# Table of densities of states near the Fermi level for crystals that contain nitrogen

CP2K calculations with PBE supplied the densities of states near the Fermi level of the 16 crystals that contain nitrogen tabulated below. The column of mean atomic masses is taken from the formulas and not from the calculations.

```
crystal           mean atomic mass (u)  DOS within 0.2 eV of the Fermi level (states/eV per atom)
NbMo2N3 (Immm)                      54                                                       0.61
HfTi2N3 (Immm)                      53                                                       0.42
Hf2WCN2 (P3m1)                      97                                                       0.51
ZrHfCN (Pmn2_1)                     74                                                       0.34
Ti4WCN4 (Imm2)                      44                                                       0.45
HfCrN2 (P4/mmm)                     65                                                       0.35
Zr2Ti3N5 (R-3m)                     40                                                       0.41
Ga3CoN (R3m)                        56                                                       0.67
Hf2TiMoN4 (P4mm)                    70                                                       0.49
ZnGeN2 (P-6m2)                      42                                                       0.27
Hf2Ti3C2N3 (R3m)                    57                                                       0.27
AlGa3AsN3 (Cm)                      44                                                       0.07
Ti2Mo2CN3 (Imm2)                    43                                                       0.38
HfNb2N3 (I4/mmm)                    68                                                       0.40
NbCrN (P4/nmm)                      53                                                       0.39
ZrHfN2 (P4/nmm)                     74                                                       0.31
```

Across these crystals, densities of states near the Fermi level and mean atomic masses vary without evident connection.